The formation energy and volume per atom of crystals of space group Cmcm

Below you will find 7 crystals of space group Cmcm. Their formation energy and volume per atom were calculated with PBE, and VASP 6.6.1 was the program used. Keep in mind that the mean atomic mass needs no calculation of this kind, since the formula already fixes it.

```
crystal	mean atomic mass (u)	formation energy (eV/atom)	volume per atom (Å³)
Nd2Cr3Co	84	0.31	18.7
FeCoMo	70	0.00	12.1
Sr2MnAs2	76	-0.67	25.7
Dy3Mn2Ga3	101	-0.39	20.9
NdNi6Ge6	72	-0.37	14.3
Ga3Ni5Pb2	92	-0.13	15.3
Ti3Co2Si3	43	-0.77	13.7
```

One trend stands out: when the mean atomic mass is higher, the volume per atom is in most cases larger too. Looking closely, Ga3Ni5Pb2 and Sr2MnAs2 do not fit the pattern. The mean atomic mass is 92 u for Ga3Ni5Pb2 and 76 u for Sr2MnAs2, while the volume per atom is 15.3 Å³ for Ga3Ni5Pb2 and 25.7 Å³ for Sr2MnAs2, so the volume per atom of Ga3Ni5Pb2 is smaller.